## Calculated band gaps of crystals that contain oxygen

This table contains calculated band gaps for 10 crystals that contain oxygen. Method: PBEsol. Program: CP2K 2026.2. The crystal structures were relaxed beforehand with PBE. Unlike the other quantities, the mean atomic mass requires no calculation beyond the formula.

```json
[
  {"crystal": "TaBiP2O10", "structure": "Pm", "mean atomic mass (u)": 43.7, "band gap (eV)": 0.00},
  {"crystal": "Ba2ZrPbO6", "structure": "P4/mmm", "mean atomic mass (u)": 66.9, "band gap (eV)": 0.15},
  {"crystal": "Ge3SnO8", "structure": "Pmmm", "mean atomic mass (u)": 38.7, "band gap (eV)": 0.64},
  {"crystal": "CaSc2HfO6", "structure": "R32", "mean atomic mass (u)": 40.4, "band gap (eV)": 2.91},
  {"crystal": "WMoO4", "structure": "Pc", "mean atomic mass (u)": 57.3, "band gap (eV)": 0.00},
  {"crystal": "TiNbO4", "structure": "Pmn2_1", "mean atomic mass (u)": 34.1, "band gap (eV)": 0.00},
  {"crystal": "Y2TiMnO6", "structure": "P4/mmm", "mean atomic mass (u)": 37.7, "band gap (eV)": 0.00},
  {"crystal": "Y2O3", "structure": "R-3c", "mean atomic mass (u)": 45.2, "band gap (eV)": 4.39},
  {"crystal": "Al2GaInO6", "structure": "Cm", "mean atomic mass (u)": 33.5, "band gap (eV)": 2.43},
  {"crystal": "W2SiGeO8", "structure": "C2/m", "mean atomic mass (u)": 49.7, "band gap (eV)": 0.00}
]
```

In this set, the band gap shows no clear dependence on the mean atomic mass. For TiNbO4 and Al2GaInO6, the mean atomic mass is 34.1 u and 33.5 u respectively, nearly the same, whereas the band gap is 0.00 eV and 2.43 eV.